We calculated the mean nearest-neighbour distance, ionisation energy and band gap of 11 films that contain nitrogen with PBEsol, using the unnamed plane-wave code, and collected the results in the table below.

```
crystal                crystal structure                     film  mean nearest-neighbour distance (Å)  ionisation energy (eV)  band gap (eV)
SiGeN2O(001)                        P2_1                    4.8 Å                               1.7040                   6.559          2.492
NaLi2Sc3N3Cl3(010)                    Cm                   10.0 Å                               2.1692                   4.642          2.461
ScAlN2(010)                       Pna2_1                    3.4 Å                               1.8525                   4.339          2.010
Al2In2PN3(010)                        Cm                    3.5 Å                               1.9179                   5.758          1.990
AlInSbN(11-20)                      P3m1                    3.9 Å                               2.0651                   5.147          1.502
Ca2NCl(11-20)                       R-3m                    9.0 Å                               2.4192                   2.917          1.150
MgCd3Ge4N8(010)                        –  14 Å, Mg at the surface                               1.9202                   5.517          1.092
Sc5Al5In10As4N16(010)                  –   8 Å, As at the surface                               2.0310                   5.527          1.056
YAlInN3(11-20)                      P3m1                    8.1 Å                               2.0469                   3.954          0.842
Sc4AlN5(010)                        Immm                    6.6 Å                               2.1442                   3.732          0.376
InN(10-10)                      wurtzite                   12.3 Å                               2.1084                   5.184          0.220
```

Crystals with a larger mean nearest-neighbour distance tend to have a lower ionisation energy, though not in every case. The trend does not hold for Sc5Al5In10As4N16(010) and ScAlN2(010). The mean nearest-neighbour distance is 2.0310 Å for Sc5Al5In10As4N16(010) and 1.8525 Å for ScAlN2(010), while the ionisation energy is 5.527 eV for Sc5Al5In10As4N16(010), which is higher than the 4.339 eV of ScAlN2(010). The mean nearest-neighbour distance barely differs between Sc5Al5In10As4N16(010) (2.0310 Å) and YAlInN3(11-20) (2.0469 Å), yet the ionisation energy is 5.527 eV for the first and 3.954 eV for the second. Looking at the ionisation energy, SiGeN2O(001) comes out on top with 6.559 eV, and Ca2NCl(11-20) comes last with 2.917 eV.